This data set contains 11 crystals that contain phosphorus. For each, the unnamed code with r2SCAN provides the calculated bulk modulus, Debye temperature and basal-plane product of resistivity and mean free path.

```
crystal  structure  bulk modulus (GPa)  elastic Debye temperature (K)  basal-plane product of resistivity and mean free path (×10⁻¹⁶ Ω m²)
WP         WC type                 254                          483.5                                                               12.350
TaWMoP3       P3m1                 229                          493.6                                                               14.614
Mo2SiP       P-6m2                 218                          575.3                                                               12.572
Mo2AsP       P-6m2                 212                          533.6                                                               13.279
TaVMoP3       P3m1                 205                          552.2                                                               16.021
Ta2AsP       P-6m2                 197                          421.7                                                               73.971
Mo2SbP       P-6m2                 185                          453.6                                                               13.155
Hf2PC        P-3m1                 182                          377.1                                                               14.125
Nb2AsP       P-6m2                 180                          509.5                                                               66.122
Zr2PC        P-3m1                 171                          469.4                                                               13.135
In2SbP        R-3m                  66                          232.3                                                               11.512
```

The table's largest basal-plane product of resistivity and mean free path belongs to Ta2AsP (73.971 ×10⁻¹⁶ Ω m²), its smallest to In2SbP (11.512 ×10⁻¹⁶ Ω m²). Knowing the basal-plane product of resistivity and mean free path of a crystal here tells little about its Debye temperature. Averaged over the 3 crystals that contain arsenic, the basal-plane product of resistivity and mean free path comes to 51.124 ×10⁻¹⁶ Ω m². The other crystals give a mean of 13.435 ×10⁻¹⁶ Ω m².